**Data brief: mean nearest-neighbour distances of crystals that contain cerium**

This brief covers 11 crystals that contain cerium. Their mean nearest-neighbour distances were calculated with PBEsol, run in GPAW. Unlike the other columns, the mean atomic mass comes from the formula alone.

```
crystal     structure  mean atomic mass (u)  mean nearest-neighbour distance (Å)
CeHf3O8         Pm-3m                 66.97                                 2.21
CeCu2SiGe        I4mm                 73.59                                 2.52
CeZr             R-3m                115.67                                 3.21
CeAu2Si2       I4/mmm                118.05                                 2.59
CeAuSb2        P4/nmm                145.15                                 3.00
Ce2BiO2        I4/mmm                104.24                                 2.54
SrCeO3           P3m1                 55.15                                 2.28
CeNi2As2       I4/mmm                 81.47                                 2.49
CeZn5          P6/mmm                 77.84                                 2.66
BaNaCeAsO6      F-43m                 47.14                                 2.10
CeB6            Pm-3m                 29.28                                 1.82
```

As a tendency, a higher mean atomic mass goes with a larger mean nearest-neighbour distance. Ce2BiO2 and CeZn5 run against this: Ce2BiO2 has the higher mean atomic mass (104.24 u against 77.84 u), yet its mean nearest-neighbour distance is smaller, 2.54 Å against 2.66 Å. Of all the entries, CeZr has the largest mean nearest-neighbour distance, at 3.21 Å. The smallest mean nearest-neighbour distance, 1.82 Å, is found for CeB6.